**Crystals of space group Cmcm: mean nearest-neighbour distance, density and formation energy**

This table gives calculated values of the mean nearest-neighbour distance, density and formation energy for 7 crystals of space group Cmcm. All calculations were carried out with PBE in CP2K.

```
crystal  mean nearest-neighbour distance (Å)  density (g/cm³)  formation energy (eV/atom)
CaBi2                                   3.31            8.014                       -0.54
ZrCu                                    2.67            7.259                       -0.14
NbC                                     2.18            7.004                       -0.27
Y3TaO7                                  2.10            6.314                       -3.47
VBiSe4                                  2.37            4.790                       -0.33
FePO4                                   1.62            3.681                       -1.77
NaClO4                                  1.66            2.276                       -0.41
```

CaBi2 has the largest mean nearest-neighbour distance in the table, at 3.31 Å, whereas the smallest mean nearest-neighbour distance belongs to FePO4, at 1.62 Å. There is a general tendency for the density to rise with the mean nearest-neighbour distance: a larger mean nearest-neighbour distance mostly goes with a higher density. Compare VBiSe4 with NbC: VBiSe4 has the larger mean nearest-neighbour distance (2.37 Å against 2.18 Å) but the lower density (4.790 g/cm³ against 7.004 g/cm³).